Crystals of space group C2/m: calculated density of states near the Fermi level, volume per atom and density

Using r2SCAN in VASP, we computed the density of states near the Fermi level, volume per atom and density of 7 crystals of space group C2/m. The table summarizes what came out. The mean atomic mass in the table is not a calculated result. It follows directly from the formula.

```
crystal    DOS within 0.2 eV of the Fermi level (states/eV per atom)  volume per atom (Å³)  mean atomic mass (u)  density (g/cm³)
Al4NiCu                                                        0.392                 13.61                  38.4              4.7
Zr2Ti3N5                                                       0.404                 10.61                  39.6              6.2
HfTiC2                                                         0.126                 11.37                  62.6              9.1
HfRu3N4                                                        0.593                 10.31                  67.2             10.8
Hf2TiMoC4                                                      0.334                 11.26                  68.6             10.1
NbWGe4                                                         0.271                 15.61                  94.5             10.1
Cd4PbTe5                                                       0.053                 29.33                 129.5              7.3
```

Of the crystals listed, Cd4PbTe5 has the largest volume per atom (29.33 Å³) and HfRu3N4 has the smallest volume per atom (10.31 Å³). In most rows, a higher density of states near the Fermi level is paired with a smaller volume per atom. Treat this as a tendency, not a rule.

A counterexample: Al4NiCu (density of states near the Fermi level 0.392 states/eV per atom, volume per atom 13.61 Å³) and HfTiC2 (density of states near the Fermi level 0.126 states/eV per atom, volume per atom 11.37 Å³). The density of states near the Fermi level of Al4NiCu is higher, yet its volume per atom is larger. Splitting the table by whether the crystals contain hafnium gives a mean volume per atom of 10.98 Å³ for those 3 crystals and 17.29 Å³ for the rest.